The workflow computed minimum optical phonon frequency, maximum zone-centre phonon frequency without LO shift and lattice parameter a for 14 crystals of space group P3m1 that contain antimony. It used PBE as the method and VASP 6.6.1 as the program. The results are collected in the following table.

\begin{tabular}{lrrr}
\hline
crystal & min. optical phonon at Γ (cm⁻¹) & max. phonon at Γ, no LO shift (cm⁻¹) & a (Å) \\
\hline
AgSbTeSe & 41.8 & 146.6 & 4.24 \\
Al3SbP2 & 61.9 & 423.7 & 4.06 \\
GaSbN2 & 68.8 & 633.9 & 3.26 \\
Al4GaInSb6 & 27.1 & 314.2 & 4.45 \\
AlGa2Sb3 & 40.8 & 307.7 & 4.40 \\
ZnInNiSb & 109.0 & 212.5 & 4.24 \\
B3SbP2 & 123.7 & 781.5 & 3.39 \\
GaIn2SbP2 & 35.0 & 309.8 & 4.26 \\
Ga2BSbP2 & 49.9 & 545.0 & 3.83 \\
GaBSb2 & 50.9 & 529.2 & 4.03 \\
B2SbP & 141.2 & 733.4 & 3.46 \\
K2Mg2SbP & 21.8 & 304.6 & 4.63 \\
In3SbP2 & 30.1 & 294.4 & 4.37 \\
Ga3SbP2 & 48.2 & 341.0 & 4.06 \\
\hline
\end{tabular}

The minimum optical phonon frequency ranges from 21.8 cm⁻¹ for K2Mg2SbP to 141.2 cm⁻¹ for B2SbP. The lattice parameter a and the minimum optical phonon frequency mostly move in opposite directions. Where the lattice parameter a is larger, the minimum optical phonon frequency is usually lower. The tendency does not hold for every pair. For ZnInNiSb, the lattice parameter a is larger than for Ga2BSbP2 (4.24 Å and 3.83 Å), but the minimum optical phonon frequency is higher (109.0 cm⁻¹ and 49.9 cm⁻¹). The series B3SbP2 123.7 cm⁻¹, Al3SbP2 61.9 cm⁻¹, Ga3SbP2 48.2 cm⁻¹, In3SbP2 30.1 cm⁻¹ replaces one element by the next one down its group. Each step lowers the minimum optical phonon frequency.